Below are 9 films with (100) faces with their minimum direct gap and ionisation energy, each calculated in the unnamed plane-wave code using r2SCAN+D4.

```
crystal,crystal structure,film,minimum direct gap (eV),ionisation energy (eV)
Ag2S3(100),Fdd2,12.0 Å,1.24,5.58
InAg2BS4(100),I-4,13.9 Å,1.64,5.20
KAg2AsO4(100),I-42m,5.9 Å,1.32,5.56
Ba2Cu2O3(100),C2/m,6.5 Å,2.03,3.43
LaBiTeO2(100),I4mm,8.1 Å,1.80,4.02
Ba2Sr2P2O(100),I4/mmm,4.8 Å,1.01,2.29
CaH2(100),Pnma,5.9 Å,3.73,5.79
KAuS(100),Cmcm,6.3 Å,2.52,4.74
Zn2GaNO2(100),Cmc2_1,14.4 Å,1.78,5.74
```

The minimum direct gap ranges from 1.01 eV for Ba2Sr2P2O(100) to 3.73 eV for CaH2(100). The table shows no consistent connection between ionisation energy and minimum direct gap.